**Surface energy, mean nearest-neighbour distance and density of states near the Fermi level across films that contain nickel**

Take 8 films that contain nickel. Their surface energy, mean nearest-neighbour distance and density of states near the Fermi level were worked out with AM05 in SIESTA 5.4.2, and that is what the table shows.

| crystal | crystal structure | film | surface energy (J/m²) | mean nearest-neighbour distance (Å) | DOS within 0.2 eV of the Fermi level (states/eV per atom) |
|---|---|---|---|---|---|
| NiSi(001) | P2_13 | 11.3 Å | 1.25 | 2.31 | 0.4 |
| NiRu2(11-20) | P-3m1 | 3.9 Å | 3.14 | 2.43 | 1.4 |
| FeNi(110) | P4/mmm | 7.0 Å | 3.02 | 2.43 | 1.1 |
| LaNi2Ge2(100) | I4/mmm | 8.3 Å | 1.51 | 2.46 | 0.7 |
| NiCu3(111) | Cu3Au type | 8.2 Å | 2.18 | 2.46 | 0.5 |
| NiCuSb2(10-10) | P-3m1 | 7.0 Å | 0.93 | 2.51 | 0.6 |
| NiCu2Sn(010) | P2_1/m | 4.3 Å | 1.43 | 2.51 | 0.6 |
| Y2AlNi2(100) | Immm | 6.2 Å | 1.67 | 2.54 | 0.9 |

Of all the crystals here, the density of states near the Fermi level is highest for NiRu2(11-20) (1.4 states/eV per atom) and lowest for NiSi(001) (0.4 states/eV per atom). There is a tendency here: where the density of states near the Fermi level is higher, the surface energy is usually higher too.

The tendency does not hold for every pair. LaNi2Ge2(100) has the higher density of states near the Fermi level (0.7 states/eV per atom against 0.5 states/eV per atom for NiCu3(111)), yet its surface energy of 1.51 J/m² is lower than that of NiCu3(111), at 2.18 J/m². If you split the table, the 3 crystals that contain copper come to a mean density of states near the Fermi level of 0.6 states/eV per atom, and the rest to 0.9 states/eV per atom.